### Table of mean nearest-neighbour distance, maximum zone-centre phonon frequency without LO shift and minimum optical phonon frequency for crystals of two elements

The following table holds calculated mean nearest-neighbour distance, maximum zone-centre phonon frequency without LO shift and minimum optical phonon frequency for 14 crystals of two elements. We run all calculations with r2SCAN in VASP 6.6.1.

| crystal | mean nearest-neighbour distance (Å) | max. phonon at Γ, no LO shift (cm⁻¹) | min. optical phonon at Γ (cm⁻¹) |
|---|---|---|---|
| TiH (P4_2/mmc) | 1.86 | 1437.03 | 205.2 |
| ZrO2 (rutile) | 2.11 | 778.95 | 120.3 |
| Si7Ge (I-42m) | 2.36 | 509.95 | 138.9 |
| Si5Ge3 (Amm2) | 2.38 | 486.01 | 84.3 |
| Fe3Ge (Cu3Au type) | 2.59 | 297.12 | 192.4 |
| TiSe (WC type) | 2.60 | 285.15 | 254.4 |
| TiSe (NiAs type) | 2.60 | 263.53 | 170.2 |
| Al3Mo (I4/mmm) | 2.67 | 387.78 | 204.4 |
| WMo3 (Cmmm) | 2.73 | 262.25 | 105.0 |
| CdCu (Fd-3m) | 2.75 | 166.38 | 110.5 |
| ZrIr2 (cubic Laves) | 2.76 | 255.43 | -86.1 |
| AuSb2 (Pa-3) | 2.79 | 163.91 | 45.9 |
| IrPb (P6/mmm) | 2.81 | 166.59 | -111.3 |
| Cs2O (R-3m) | 2.86 | 280.52 | 52.1 |

For mean nearest-neighbour distance, the values run between 1.86 Å for TiH and 2.86 Å for Cs2O. As a rule, where the mean nearest-neighbour distance is larger, the maximum zone-centre phonon frequency without LO shift is lower. One departure is seen for Cs2O, whose mean nearest-neighbour distance of 2.86 Å is larger than the 2.75 Å of CdCu, while its maximum zone-centre phonon frequency without LO shift of 280.52 cm⁻¹ is higher than the 166.38 cm⁻¹ of CdCu.

Imaginary phonon frequencies appear as negative values below. A structure with such a value is not stable in the form we computed.